The table lists maximum atomic spin moment, work function, band gap and surface energy for 8 films that contain antimony. I calculated every value with PBEsol, running GPAW.

```
crystal         crystal structure    film  max. spin moment of an atom (μB)  work function (eV)  band gap (eV)  surface energy (J/m²)
CoSb2O6(100)             P4_2/mnm   7.0 Å                               2.6               6.187           0.00                    1.3
CrFeSb2(10-10)              P-3m1   6.8 Å                               2.7               4.637           0.00                    1.3
MnNi2Sb(110)              Heusler   8.4 Å                               3.7               4.475           0.00                    1.2
CrSb2(101)                 I4/mcm  10.6 Å                               2.6               4.391           0.00                    0.8
VSb2(101)                  I4/mcm   6.3 Å                               1.2               4.386           0.00                    0.9
NaMnSb(100)                P4/nmm   4.3 Å                               3.4               3.283           0.00                    0.6
BaMn2Sb2(101)              I4/mmm   8.4 Å                               2.5               3.178           0.00                    0.6
CeZnSbO(100)               P4/nmm   6.1 Å                               0.7               3.000           0.00                    0.8
```

For MnNi2Sb(110) and CrSb2(101), a similar work function (4.475 eV, 4.391 eV) goes with a clearly different surface energy (1.2 J/m², 0.8 J/m²). On the whole, the surface energy rises with the work function in this table. NaMnSb(100) and CeZnSbO(100) go the other way. The work function is 3.283 eV for NaMnSb(100) and 3.000 eV for CeZnSbO(100), so larger for NaMnSb(100), but the surface energy of NaMnSb(100) is lower, 0.6 J/m² against 0.8 J/m².